Young's modulus and phonon-limited resistivity at 300 K for a set of crystals of space group Pm-3

For 6 crystals of space group Pm-3, the Young's modulus and phonon-limited resistivity at 300 K were calculated with PBEsol using the unnamed code and are given below.

```
crystal  Young's modulus (GPa)  resistivity from phonons at 300 K (μΩ cm)
AgPtMo6                 228.16                                      47.37
Ta7Ir                   249.45                                      58.81
CuPtMo6                 296.29                                      36.42
TaW7                    328.51                                      21.76
IrMo7                   332.14                                      28.60
IrW7                    396.13                                      29.64
```

Crystals with a higher Young's modulus tend to have a lower phonon-limited resistivity at 300 K. An exception is formed by IrW7 and TaW7: IrW7 has the higher Young's modulus (396.13 GPa against 328.51 GPa), yet its phonon-limited resistivity at 300 K is higher (29.64 μΩ cm against 21.76 μΩ cm). With 396.13 GPa, the Young's modulus of IrW7 is the highest in the table. That of AgPtMo6, 228.16 GPa, is the lowest.